Using PBE as implemented in the unnamed plane-wave code, we computed the density and volume per atom of 9 crystals of space group P6mm. The table below summarizes these values. The column for mean atomic mass is derived from each formula and does not depend on the calculations.

```
crystal   mean atomic mass (u)  density (g/cm³)  volume per atom (Å³)
Os2SiC2                  86.51             10.0                 14.30
ZrNbGe2                  82.35              5.7                 24.17
GeCl2                    47.84              3.1                 26.03
In3SbTe2                120.24              6.2                 32.22
B6N                      11.27              2.1                  9.00
Ga3InAsP                 71.65              3.5                 34.24
GeSb2Te4                118.08              5.7                 34.40
In2S                     87.23              5.3                 27.58
In3PS3                   67.37              4.9                 22.75
```

The values of the density span from 2.1 g/cm³, found for B6N, to 10.0 g/cm³, found for Os2SiC2. In general, the mean atomic mass is higher where the density is higher, although the trend is not strict. The trend does not hold for Os2SiC2 and GeSb2Te4. Although the density of Os2SiC2, 10.0 g/cm³, is higher than that of GeSb2Te4, 5.7 g/cm³, its mean atomic mass is lower, at 86.51 u against 118.08 u. The atoms of GeSb2Te4 take up more space than those of Os2SiC2, at 34.40 Å³ compared with 14.30 Å³, and this outweighs their greater mass, making GeSb2Te4 the less dense crystal.